For 12 crystals that contain beryllium, the elastic constant C13, volume per atom and elastic constant C33 were calculated with PET-OMat-S, using UPET. The results are given in the following table.

| crystal | structure | C13 (GPa) | volume per atom (Å³) | C33 (GPa) |
|---|---|---|---|---|
| Be12Co | I4/mmm | 32.00 | 8.049 | 292.26 |
| TaBe12 | I4/mmm | 56.57 | 8.640 | 271.09 |
| BeSiN2 | P-6m2 | -29.08 | 9.722 | 184.90 |
| Mg3BeO4 | I-42m | 103.92 | 10.767 | 171.89 |
| MnBe3AgAu3 | R3 | 87.31 | 14.036 | 191.15 |
| MnBe3Au3Hg | R3 | 81.72 | 14.641 | 166.32 |
| ZnBe3Se3S | R3m | 35.66 | 18.070 | 148.44 |
| Zn2BeSe2S | P3m1 | 36.19 | 20.484 | 135.42 |
| BeSnSe2 | R-3m | 47.15 | 20.731 | 128.50 |
| Zn4BeSe5 | I-4m2 | 46.21 | 22.299 | 85.71 |
| Be2Cd3TeS4 | I-4m2 | 51.25 | 22.509 | 91.56 |
| Mg2BeCd2Te5 | R3m | 25.21 | 32.829 | 71.68 |

The volume per atom ranges from 8.049 Å³ for Be12Co to 32.829 Å³ for Mg2BeCd2Te5. The data indicate that a smaller volume per atom is usually found alongside a higher elastic constant C33. Compared with BeSiN2, MnBe3AgAu3 has a higher elastic constant C33, 191.15 GPa against 184.90 GPa. Its volume per atom, however, is larger: 14.036 Å³ against 9.722 Å³.